### Computed volume per atom, density and formation energy across crystals of space group P-43m

So far, 20 crystals of space group P-43m have been calculated with PET-OMat-S+D3(BJ) in UPET 0.3.1, and their volume per atom, density and formation energy are listed in the table. Unlike the other columns, the mean atomic mass comes from the formula and not from the calculations.

| crystal | volume per atom (Å³) | mean atomic mass (u) | density (g/cm³) | formation energy (eV/atom) |
|---|---|---|---|---|
| Pb4Te3Se | 45.61 | 161.32 | 5.874 | −0.161 |
| Hg4Te3S | 32.74 | 152.15 | 7.717 | −0.099 |
| Hg4TeSe3 | 30.92 | 145.86 | 7.834 | −0.131 |
| Cd4Te3Se | 33.16 | 113.93 | 5.706 | −0.394 |
| TaCu3Te4 | 24.56 | 110.25 | 7.455 | −0.169 |
| In4BiP3 | 28.48 | 95.15 | 5.547 | −0.051 |
| TaCu3Se4 | 21.52 | 85.93 | 6.630 | −0.416 |
| In4SbP3 | 27.79 | 84.25 | 5.034 | −0.109 |
| In4AsP3 | 26.30 | 78.39 | 4.949 | −0.177 |
| Zn4TeSe3 | 24.03 | 78.25 | 5.408 | −0.573 |
| Ga3InAs4 | 24.34 | 77.96 | 5.318 | −0.242 |
| Y4Sb2S3 | 32.89 | 77.26 | 3.901 | −1.036 |
| Al4Sb3As | 27.45 | 68.52 | 4.144 | −0.126 |
| Ga4As3P | 22.23 | 66.83 | 4.992 | −0.312 |
| Mg3CdSe4 | 26.54 | 62.65 | 3.920 | −1.055 |
| TaCu3S4 | 19.69 | 62.48 | 5.269 | −0.617 |
| Al4SbAs3 | 24.30 | 56.81 | 3.882 | −0.297 |
| Ga3InP4 | 21.47 | 55.99 | 4.331 | −0.330 |
| SiSn3C4 | 14.39 | 54.03 | 6.235 | 0.513 |
| Al4As3P | 22.10 | 45.46 | 3.415 | −0.448 |

Where the volume per atom is larger, the mean atomic mass is usually higher too. Against this trend, Mg3CdSe4 has a larger volume per atom than TaCu3Se4 (26.54 Å³ and 21.52 Å³), but its mean atomic mass of 62.65 u is lower than the 85.93 u of TaCu3Se4. For Hg4Te3S and Y4Sb2S3, the volume per atom is about the same (32.74 Å³, 32.89 Å³), while the mean atomic mass differs clearly (152.15 u, 77.26 u).